## Band gap, mean nearest-neighbour distance and formation energy of crystals of space group I4_1/amd that contain oxygen

For 11 crystals of space group I4_1/amd that contain oxygen, the table reports band gap, mean nearest-neighbour distance and formation energy as obtained from calculations with PBEsol. These calculations were carried out in VASP 6.6.1. Unlike the other columns, the mean atomic mass comes from the formula alone.

| crystal | band gap (eV) | mean nearest-neighbour distance (Å) | mean atomic mass (u) | formation energy (eV/atom) |
|---|---|---|---|---|
| ScNO4 | 3.336 | 1.5010 | 20 | -1.492 |
| ScPO4 | 4.682 | 1.6461 | 23 | -3.026 |
| Fe2PO5 | 0.000 | 1.7297 | 28 | -1.729 |
| ScAsO4 | 3.631 | 1.7791 | 31 | -2.330 |
| ScSbO4 | 2.036 | 1.9261 | 38 | -2.166 |
| BaWO4 | 4.450 | 1.9385 | 64 | -2.669 |
| TaBiO4 | 2.800 | 1.9393 | 76 | -2.147 |
| MoO2 | 0.000 | 1.9980 | 43 | -1.731 |
| SrO2 | 0.000 | 2.1092 | 40 | -1.219 |
| Sn2O | 0.000 | 2.3866 | 84 | -0.593 |
| NaLaO2 | 3.098 | 2.4173 | 48 | -2.747 |

In the series ScNO4 3.336 eV, ScPO4 4.682 eV, ScAsO4 3.631 eV, ScSbO4 2.036 eV, one element moves down a group while the rest stays fixed. The band gap does not change in one direction along it. Crystals with a larger band gap tend to have a lower formation energy. ScNO4 runs against this tendency when compared with ScSbO4. Its band gap is larger, with 3.336 eV as opposed to 2.036 eV. Its formation energy, however, is higher, with -1.492 eV/atom as opposed to -2.166 eV/atom. The 4 crystals that contain scandium have a mean band gap of 3.421 eV. The remaining crystals average 1.478 eV.